## Crystals of space group P-3m1: volume per atom and density

Logged here are 12 crystals of space group P-3m1 with their volume per atom and density, computed at the PET-OMat-S+D3(BJ) level using UPET 0.3.1. Mean atomic masses are worked out from the formulae alone and are not part of the computed results.

```
crystal,volume per atom (Å³),mean atomic mass (u),density (g/cm³)
Hf5Se8S2,23.7,105.89,7.4
CaMg2Bi2,29.3,101.33,5.7
W2SeS3,18.2,90.47,8.2
Sn2Se3S,24.8,84.40,5.6
Ga2SeS,23.0,62.62,4.5
GaIn2N3,11.7,56.90,8.1
TiSnS4,20.5,49.14,4.0
Ga2S3,18.7,47.13,4.2
Mg3H4Se5,17.9,39.32,3.6
MgBe2As2,15.4,38.43,4.1
Al2S3,18.1,30.03,2.8
YAl5N6,9.2,25.65,4.6
```

- By and large, the density rises with the mean atomic mass. Crystals whose mean atomic mass is higher tend to have a density that is higher.
- TiSnS4 goes against this: its mean atomic mass is higher than that of YAl5N6 (49.14 u against 25.65 u), yet its density is lower (4.0 g/cm³ against 4.6 g/cm³).
- The lower density of TiSnS4 comes entirely from the room its atoms take up (20.5 Å³ per atom, against 9.2 Å³ for YAl5N6), which outweighs their greater mass.
- Of the crystals listed, W2SeS3 has the highest density, at 8.2 g/cm³, whilst Al2S3 has the lowest, at 2.8 g/cm³.